### Point defects in crystals that contain molybdenum compared by outward shift of the neighbours, maximum shift of a host atom and defect formation energy

This table holds outward shift of the neighbours, maximum shift of a host atom and defect formation energy for 11 point defects in crystals that contain molybdenum. The values come from MACE-MPA-0+D3(BJ) calculations run in MACE 0.3.16.

| crystal | crystal structure | defect | mean outward shift of neighbours (Å) | max. shift of a host atom (Å) | defect formation energy (eV) |
|---|---|---|---|---|---|
| WMoTeSe3 | P3m1 | Te-on-W antisite, cell of 24 atoms | 0.17 | 0.4 | 3.364 |
| TaReMo2S8 | Pmm2 | Ta-on-Mo antisite (site 2 of 2), cell of 24 atoms | 0.03 | 0.2 | -0.645 |
| Mo4Se7S | P3m1 | Mo vacancy (site 4 of 4), cell of 35 atoms | -0.13 | 0.2 | 4.271 |
| MoSeS | P3m1 | Mo vacancy (site 1 of 4), cell of 35 atoms | -0.13 | 0.1 | 4.326 |
| WMoTe2S2 | P3m1 | Te-on-S antisite (next to 3 Mo), cell of 24 atoms | 0.06 | 0.1 | 0.944 |
| WMo3S8 | Pmm2 | S vacancy (site 3 of 4), cell of 23 atoms | 0.00 | 0.1 | 3.184 |
| WMoSe4 | Pmma | Mo-on-W antisite, cell of 24 atoms | 0.00 | 0.1 | -0.284 |
| Mo4Te2Se3S3 | Pm | Te-on-Se antisite (site 3 of 3), cell of 24 atoms | -0.01 | 0.1 | 0.723 |
| Mo4SeS7 | Cm | Se-on-S antisite (site 2 of 7), cell of 24 atoms | 0.02 | 0.0 | 0.474 |
| W2Mo2Se7S | P3m1 | Se vacancy (site 1 of 7), cell of 35 atoms | 0.04 | 0.0 | 2.998 |
| Mo2SeS3 | P-3m1 | S-on-Se antisite, cell of 36 atoms | -0.03 | 0.0 | -0.550 |

For the 3 crystals that contain tellurium, the mean outward shift of the neighbours is 0.07 Å. For all other crystals it is -0.03 Å. In this table, the defect formation energy and the outward shift of the neighbours are not related in any clear way. The defect energies are for neutral defects, with atoms exchanged with the pure elements.